The rows hold 9 aluminium vacancies in crystals that contain antimony. Their outward shift of the neighbours and maximum shift of a host atom are calculated values, obtained with PBE in the unnamed plane-wave code.

```json
[
  {"crystal": "Sc3Al2InSb6", "crystal structure": "P4mm", "defect": "Al vacancy (site 1 of 2), cell of 47 atoms", "mean outward shift of neighbours (Å)": 0.143, "max. shift of a host atom (Å)": 0.23},
  {"crystal": "GaAlSb2", "crystal structure": "C2/m", "defect": "Al vacancy, cell of 31 atoms", "mean outward shift of neighbours (Å)": -0.012, "max. shift of a host atom (Å)": 0.26},
  {"crystal": "AlGa3Sb2P2", "crystal structure": "Cm", "defect": "Al vacancy, cell of 31 atoms", "mean outward shift of neighbours (Å)": -0.183, "max. shift of a host atom (Å)": 0.40},
  {"crystal": "Al2In2Sb3As", "crystal structure": "Pm", "defect": "Al vacancy (site 1 of 4), cell of 31 atoms", "mean outward shift of neighbours (Å)": -0.284, "max. shift of a host atom (Å)": 0.46},
  {"crystal": "Al3In2Sb5", "crystal structure": "R3m", "defect": "Al vacancy (site 3 of 3), cell of 29 atoms", "mean outward shift of neighbours (Å)": -0.305, "max. shift of a host atom (Å)": 0.71},
  {"crystal": "AlGaIn2Sb4", "crystal structure": "Cm", "defect": "Al vacancy, cell of 31 atoms", "mean outward shift of neighbours (Å)": -0.313, "max. shift of a host atom (Å)": 0.38},
  {"crystal": "AlBSb2", "crystal structure": "R3m", "defect": "Al vacancy, cell of 27 atoms", "mean outward shift of neighbours (Å)": -0.326, "max. shift of a host atom (Å)": 0.42},
  {"crystal": "Al2SbAs", "crystal structure": "R3m", "defect": "Al vacancy (next to 1 As and 3 Sb), cell of 27 atoms", "mean outward shift of neighbours (Å)": -0.328, "max. shift of a host atom (Å)": 0.41},
  {"crystal": "Al3In3Sb2AsP3", "crystal structure": "Pmm2", "defect": "Al vacancy (next to 3 P and 1 Sb), cell of 47 atoms", "mean outward shift of neighbours (Å)": -0.499, "max. shift of a host atom (Å)": 2.20}
]
```

Crystals with a larger maximum shift of a host atom tend to have a smaller outward shift of the neighbours. Exceptions exist. Take the Al vacancy in Al3In2Sb5: its maximum shift of a host atom, 0.71 Å, is larger than that of the Al vacancy in Al2SbAs, 0.41 Å. Yet its outward shift of the neighbours, −0.305 Å, is larger than that of the Al vacancy in Al2SbAs, −0.328 Å. The largest outward shift of the neighbours belongs to the Al vacancy in Sc3Al2InSb6 (0.143 Å), and the smallest outward shift of the neighbours to the Al vacancy in Al3In3Sb2AsP3 (−0.499 Å).